# The elastic constant C44 and shear modulus of crystals that contain sulfur

For 9 crystals that contain sulfur, the following table gives the elastic constant C44 and shear modulus as calculated with PET-MAD-S 1.6 in UPET 0.3.1.

| crystal | C44 (GPa) | shear modulus (GPa) |
|---|---|---|
| Au2S (Pn-3m) | 8 | 5.40 |
| AgS (zinc blende) | 14 | 6.95 |
| MgCu7Se2S6 (P3m1) | 14 | 18.84 |
| Zn3Cd3Se2S4 (P3m1) | 18 | 20.97 |
| CdPb3S4 (R-3m) | 32 | 22.80 |
| Zn3Te2S (I4/mmm) | 29 | 26.30 |
| Cd2SeS (R-3m) | 34 | 32.77 |
| Zn5SeS4 (R3m) | 29 | 33.33 |
| Zn3BeSeS3 (R3m) | 34 | 37.41 |

The shear modulus is highest for Zn3BeSeS3, at 37.41 GPa, and lowest for Au2S, at 5.40 GPa. Crystals with a higher shear modulus tend to have a higher elastic constant C44 as well, though the relation is not strict. An exception is Zn5SeS4: its shear modulus of 33.33 GPa is higher than that of CdPb3S4 (22.80 GPa), while its elastic constant C44 of 29 GPa is lower than that of CdPb3S4 (32 GPa). Of the crystals in the table, 5 contain selenium. Their mean shear modulus is 28.66 GPa, that of the others 15.36 GPa.